### Films that contain niobium: surface energy, work function and mean nearest-neighbour distance

The unnamed code was used with r2SCAN to calculate surface energy, work function and mean nearest-neighbour distance. The calculations cover 12 films that contain niobium. The table below gives the results.

```json
[
  {"crystal": "TaNbN2(110)", "crystal structure": "Cmc2_1", "film": "8.2 Å", "surface energy (J/m²)": 3.1, "work function (eV)": 3.0, "mean nearest-neighbour distance (Å)": 2.115},
  {"crystal": "NbB(001)", "crystal structure": "Cmcm", "film": "9.5 Å", "surface energy (J/m²)": 3.3, "work function (eV)": 3.4, "mean nearest-neighbour distance (Å)": 2.070},
  {"crystal": "ScNbB2(100)", "crystal structure": "Pmn2_1", "film": "7.9 Å", "surface energy (J/m²)": 2.5, "work function (eV)": 3.5, "mean nearest-neighbour distance (Å)": 2.060},
  {"crystal": "NbC(110)", "crystal structure": "rock salt", "film": "11.0 Å", "surface energy (J/m²)": 3.2, "work function (eV)": 3.8, "mean nearest-neighbour distance (Å)": 2.178},
  {"crystal": "Nb8In(100)", "crystal structure": "I4/mmm", "film": "19.7 Å", "surface energy (J/m²)": 2.6, "work function (eV)": 3.9, "mean nearest-neighbour distance (Å)": 2.793},
  {"crystal": "NbP(110)", "crystal structure": "I4_1md", "film": "7.0 Å", "surface energy (J/m²)": 2.3, "work function (eV)": 3.9, "mean nearest-neighbour distance (Å)": 2.461},
  {"crystal": "TaNb4Ru5(100)", "crystal structure": "C2/m", "film": "13.2 Å", "surface energy (J/m²)": 2.5, "work function (eV)": 3.9, "mean nearest-neighbour distance (Å)": 2.597},
  {"crystal": "Nb2Mo3(100)", "crystal structure": "C2/m", "film": "19.4 Å", "surface energy (J/m²)": 3.1, "work function (eV)": 4.0, "mean nearest-neighbour distance (Å)": 2.676},
  {"crystal": "NbRuSb(110)", "crystal structure": "half-Heusler", "film": "6.6 Å", "surface energy (J/m²)": 2.0, "work function (eV)": 4.2, "mean nearest-neighbour distance (Å)": 2.582},
  {"crystal": "NbW8(100)", "crystal structure": "I4/mmm", "film": "14.3 Å", "surface energy (J/m²)": 4.4, "work function (eV)": 4.4, "mean nearest-neighbour distance (Å)": 2.686},
  {"crystal": "MgNb2S4(100)", "crystal structure": "Pnnm", "film": "8.6 Å", "surface energy (J/m²)": 1.6, "work function (eV)": 4.4, "mean nearest-neighbour distance (Å)": 2.454},
  {"crystal": "NbPt8(001)", "crystal structure": "I4/mmm", "film": "7.8 Å", "surface energy (J/m²)": 2.3, "work function (eV)": 5.3, "mean nearest-neighbour distance (Å)": 2.692}
]
```

Of all crystals in the table, NbPt8(001) has the largest work function, with 5.3 eV. TaNbN2(110) has the smallest, with 3.0 eV. The work function and the mean nearest-neighbour distance mostly rise together. Where the work function is larger, the mean nearest-neighbour distance is usually larger too. MgNb2S4(100) and Nb8In(100) are an example of an exception. Although the work function of MgNb2S4(100) is larger, at 4.4 eV against 3.9 eV, its mean nearest-neighbour distance is smaller, at 2.454 Å against 2.793 Å.